Listed below are the elastic constant C33, elastic constant C44, maximum zone-centre phonon frequency without LO shift and minimum optical phonon frequency of 9 crystals of space group R-3m. All values were obtained from calculations with PET-MAD-S 1.6 in UPET.

```
crystal   C33 (GPa)  C44 (GPa)  max. phonon at Γ, no LO shift (cm⁻¹)  min. optical phonon at Γ (cm⁻¹)
Ti3Nb2N5        368        179                                572.00                            107.6
Ta4Nb3C7        344        191                                607.85                             62.2
YInN2           330         67                                570.20                            118.1
ZrCdN2          281         43                                580.27                             90.9
Al4CuPt         193         47                                286.63                             96.1
ZnPb3S4         105         27                                263.92                             19.1
Zr3PtS8          79         18                                335.81                            -32.6
CdSn2As2         67          8                                179.16                             59.8
SrPbCl4          53         20                                184.40                             44.0
```

Crystals with a higher elastic constant C33 mostly have a higher elastic constant C44 as well. Ti3Nb2N5 and Ta4Nb3C7 run against this tendency. Although Ti3Nb2N5 has the higher elastic constant C33 (368 GPa, compared with 344 GPa for Ta4Nb3C7), its elastic constant C44 of 179 GPa is lower than the 191 GPa of Ta4Nb3C7. The highest elastic constant C44 in the table is found for Ta4Nb3C7 (191 GPa), the lowest for CdSn2As2 (8 GPa).

In the table of phonon frequencies, imaginary frequencies are listed as negative numbers. Where they are present, the structure is taken to be unstable in the given form.